**Formation energy, heat capacity at 300 K and elastic constant C33, computed for crystals that contain lanthanum**

Listed are 12 crystals that contain lanthanum. For each, formation energy, heat capacity at 300 K and elastic constant C33 were calculated with PET-OMAD-S, using UPET.

<table>
<tr><th>crystal</th><th>formation energy (eV/atom)</th><th>isobaric heat capacity at 300 K (J/(K·mol of atoms))</th><th>C33 (GPa)</th></tr>
<tr><td>RbLaS2 (R-3m)</td><td>-1.7865</td><td>24.8</td><td>56</td></tr>
<tr><td>CsLaS2 (R-3m)</td><td>-1.7911</td><td>24.5</td><td>72</td></tr>
<tr><td>LaAgSb2 (P4/nmm)</td><td>-0.7427</td><td>25.1</td><td>91</td></tr>
<tr><td>LaRu2As2 (I4/mmm)</td><td>-0.7571</td><td>24.5</td><td>137</td></tr>
<tr><td>LaAlGe (I4_1md)</td><td>-0.6546</td><td>24.1</td><td>139</td></tr>
<tr><td>LaAlSi (I4_1md)</td><td>-0.5743</td><td>23.2</td><td>150</td></tr>
<tr><td>LaRu2Si2 (I4/mmm)</td><td>-0.8646</td><td>22.5</td><td>158</td></tr>
<tr><td>LaRh2Si2 (I4/mmm)</td><td>-1.1139</td><td>22.7</td><td>167</td></tr>
<tr><td>LaB2C2 (P4/mbm)</td><td>-0.3471</td><td>15.0</td><td>197</td></tr>
<tr><td>LaIrSi3 (I4mm)</td><td>-0.8889</td><td>23.1</td><td>217</td></tr>
<tr><td>LaIr2Si2 (I4/mmm)</td><td>-1.0786</td><td>22.6</td><td>222</td></tr>
<tr><td>LaC2 (I4/mmm)</td><td>0.0519</td><td>21.1</td><td>317</td></tr>
</table>

Of all entries, LaAgSb2 has the highest heat capacity at 300 K, at 25.1 J/(K·mol of atoms), and LaB2C2 the lowest, at 15.0 J/(K·mol of atoms). Crystals with a higher heat capacity at 300 K tend to have a lower elastic constant C33. The tendency does not hold for LaIrSi3 compared with LaRu2Si2. Although LaIrSi3 has the higher heat capacity at 300 K (23.1 J/(K·mol of atoms), against 22.5 J/(K·mol of atoms) for LaRu2Si2), its elastic constant C33 of 217 GPa is higher than the 158 GPa of LaRu2Si2.